Point defects in crystals that contain sulfur: change in volume per atom, substitution energy and distance to the site's neighbours

Using MACE, the change in volume per atom, substitution energy and distance to the site's neighbours were calculated at the MACE-MPA-0 level for 8 point defects in crystals that contain sulfur, and the values are summarised in the following table.

| crystal | crystal structure | defect | change in volume (%) | substitution energy (eV) | mean distance to neighbours (Å) |
|---|---|---|---|---|---|
| Hf2SN2 | P6_3/mmc | C-doped, cell of 30 atoms | -0.04 | 2.92 | 2.13 |
| TiS | WC type | Mo-doped, cell of 36 atoms | -0.63 | 2.07 | 2.50 |
| Cd2SeS | P-4m2 | P-doped, +3% biaxial strain in the (001) plane, cell of 32 atoms | 0.27 | 1.38 | 2.50 |
| SnSeS | C2 | Sb-doped, cell of 24 atoms | 1.09 | 1.33 | 2.94 |
| CaPbS2 | R-3m | Sc-doped, cell of 28 atoms | -1.11 | 0.62 | 2.66 |
| Pb6Te2Se3S | P3m1 | In-doped, cell of 36 atoms | -0.85 | 0.42 | 2.95 |
| ZnS | wurtzite | Al-doped, cell of 36 atoms | -0.55 | -0.55 | 2.29 |
| Rb4Ni3Pd3S8 | C2 | Al-doped, cell of 36 atoms | 0.64 | -0.79 | 2.33 |

At 1.09 %, the change in volume per atom of Sb-doped SnSeS is the largest in the set. The smallest value, -1.11 %, belongs to Sc-doped CaPbS2. Within this set, the distance to the site's neighbours does not vary with the change in volume per atom in any systematic way. Only neutral defects are considered, and atoms are taken from or returned to the pure elements.